Calculations with PBEsol in SIESTA 5.4.2 provide the minimum direct gap and effective hole mass of the 8 crystals of space group Imm2 compiled below. The mean atomic mass is not a result of the calculations but follows directly from the chemical formula.

| crystal | mean atomic mass (u) | minimum direct gap (eV) | hole mass (mₑ) |
|---|---|---|---|
| LuYAl2O6 | 41 | 4.437 | 1.013 |
| Si7Ge3 | 41 | 0.356 | 0.174 |
| Be4CdSe4S | 50 | 2.823 | 0.412 |
| AlGaInP3 | 51 | 1.538 | 0.240 |
| Hf2SiSnO8 | 53 | 2.347 | 1.661 |
| Mg4CdSe4S | 56 | 2.222 | 0.475 |
| Ta3N5 | 77 | 1.324 | 0.488 |
| AlIn2As3 | 80 | 0.386 | 0.074 |

Crystals with a larger minimum direct gap tend to have a larger effective hole mass. Be4CdSe4S and Ta3N5 run counter to this trend. The minimum direct gap is 2.823 eV for Be4CdSe4S and 1.324 eV for Ta3N5, whereas the effective hole mass is 0.412 mₑ and 0.488 mₑ, so that the effective hole mass of Be4CdSe4S is smaller despite its larger minimum direct gap. Among the entries, the largest effective hole mass belongs to Hf2SiSnO8, at 1.661 mₑ, and the smallest to AlIn2As3, at 0.074 mₑ.